Computed volume per atom and density of states near the Fermi level of crystals of space group Amm2

I ran PBE calculations in CP2K for 9 crystals of space group Amm2, and the table gives their volume per atom and density of states near the Fermi level. The mean atomic mass column is derived from the formulas, not from the calculations.

```
crystal       mean atomic mass (u)  volume per atom (Å³)  DOS within 0.2 eV of the Fermi level (states/eV per atom)
Hf2NiCu                      119.8                 16.74                                                        1.0
TaNiH                         80.2                 10.28                                                        0.7
RuMoSi2Ge2                    66.4                 14.48                                                        0.6
NbWO5                         51.0                 13.75                                                        0.5
TiNbAl3RhRu4                  72.9                 14.46                                                        0.4
TaMoSi2Ge2                    79.7                 15.09                                                        0.3
CuAu                         130.3                 15.93                                                        0.3
PdPt5Ge3                     144.4                 15.88                                                        0.2
LiBC5                         11.1                  9.40                                                        0.0
```

The largest volume per atom in the table belongs to Hf2NiCu (16.74 Å³), the smallest to LiBC5 (9.40 Å³). Where the volume per atom is larger, the mean atomic mass is mostly higher too. RuMoSi2Ge2 does not follow this: its volume per atom is larger than that of TaNiH (14.48 Å³ against 10.28 Å³), yet its mean atomic mass is lower (66.4 u against 80.2 u).